A table of surface energy, work function and density of states near the Fermi level for films that contain boron

This table summarizes surface energy, work function and density of states near the Fermi level of 6 films that contain boron, as computed at the PBEsol level with VASP 6.6.1.

```
crystal,crystal structure,film,surface energy (J/m²),work function (eV),DOS within 0.2 eV of the Fermi level (states/eV per atom)
In2BAsP2(100),I-4m2,5.7 Å,0.6,4.8,0.2
ScVB2(010),P2_1/m,7.6 Å,2.9,3.6,0.7
NiB(001),Cmcm,10.4 Å,2.8,5.3,0.3
AlBPN(010),Cm,4.6 Å,1.1,4.4,0.3
FeCoNi2B2(110),Fmm2,5.4 Å,2.9,4.7,0.9
AlMoB(001),Cmcm,4.6 Å,3.0,4.4,0.7
```

We find the lowest density of states near the Fermi level for In2BAsP2(100), 0.2 states/eV per atom, and the highest for FeCoNi2B2(110), 0.9 states/eV per atom. The data show a tendency for surface energy to be higher where density of states near the Fermi level is higher. An exception is FeCoNi2B2(110), whose density of states near the Fermi level of 0.9 states/eV per atom exceeds that of AlMoB(001) (0.7 states/eV per atom), yet whose surface energy (2.9 J/m²) is lower than that of AlMoB(001) (3.0 J/m²).